Elastic constant C11 and longitudinal speed of sound across crystals that contain aluminium

What we had here were 17 crystals that contain aluminium, and for each of them we calculated the elastic constant C11 and longitudinal speed of sound with SevenNet-0, using SevenNet.

```
crystal            structure  C11 (GPa)  longitudinal speed of sound (km/s)
Sc3AlN4               P4/mmm      399.0                               9.555
YAlO3       cubic perovskite      349.7                               8.081
La3Al2FeO9            P4/mmm      307.2                               6.958
ScZn2Al3O8              R-3m      292.6                               7.981
La2AlGaO6                R-3      279.0                               6.336
MnAl2Ir               P4/mmm      278.4                               5.330
TiAlCoIr                P4mm      251.2                               5.280
NbMnAlCo               F-43m      238.7                               6.044
Al2CoPt               P4/mmm      180.8                               4.710
YScAl2As4             I4/mmm      170.2                               5.015
TiNbAlMo               F-43m      167.5                               5.135
Al2Au           antifluorite      125.7                               4.188
AlCuAg                  P3m1      122.5                               4.302
TaAl12                  Im-3      115.5                               5.574
Al3CuAg                 P3m1      112.8                               4.533
AlIn2As3                P3m1       82.6                               4.006
AlGaCdS4                 I-4       49.9                               4.223
```

The highest longitudinal speed of sound in the table belonged to Sc3AlN4 (9.555 km/s), and the lowest longitudinal speed of sound belonged to AlIn2As3 (4.006 km/s). On the whole, longitudinal speed of sound and elastic constant C11 moved together here. Where the longitudinal speed of sound was higher, the elastic constant C11 was mostly higher. TaAl12 and Al2CoPt were among the cases that broke the trend. With 5.574 km/s, TaAl12 had a longitudinal speed of sound that was higher than the 4.710 km/s of Al2CoPt, and still its elastic constant C11 of 115.5 GPa was lower than the 180.8 GPa of Al2CoPt. Averaged over the 3 crystals that contain scandium, the longitudinal speed of sound came to 7.517 km/s, and over the rest to 5.336 km/s.